# Computed mean nearest-neighbour distance and surface energy in a set of films that contain lanthanum

The following values of mean nearest-neighbour distance and surface energy were obtained by calculation for 11 films that contain lanthanum. All calculations used MACE-MPA-0 as implemented in MACE.

```
crystal          crystal structure    film  mean nearest-neighbour distance (Å)  surface energy (J/m²)
La2Si3N4O3(100)            P-42_1m   3.9 Å                                1.811                    1.5
La2Al6AuPt(010)                 Cm   6.5 Å                                2.655                    1.2
LaAl3Au(100)                  I4mm   8.8 Å                                2.698                    1.1
LaNi2SiSn(100)                I4mm   4.3 Å                                2.419                    1.1
La2ScInO6(010)              P2_1/c  11.3 Å                                2.163                    1.1
La2MgTiO6(010)              P2_1/c   5.6 Å                                2.010                    1.0
LaRhGe3(100)                  I4mm   6.6 Å                                2.612                    0.9
LaPd2As2(100)               I4/mmm   4.3 Å                                2.562                    0.9
LaBiTeO2(100)                 I4mm   6.1 Å                                2.468                    0.8
LaCuO2(11-20)                 R-3m   7.7 Å                                1.935                    0.8
KLaTi2O6(100)                I-42m  10.9 Å                                2.005                    0.7
```

Of all entries, LaAl3Au(100) has the largest mean nearest-neighbour distance (2.698 Å) and La2Si3N4O3(100) the smallest (1.811 Å). The values of the surface energy and of the mean nearest-neighbour distance appear unrelated in this table.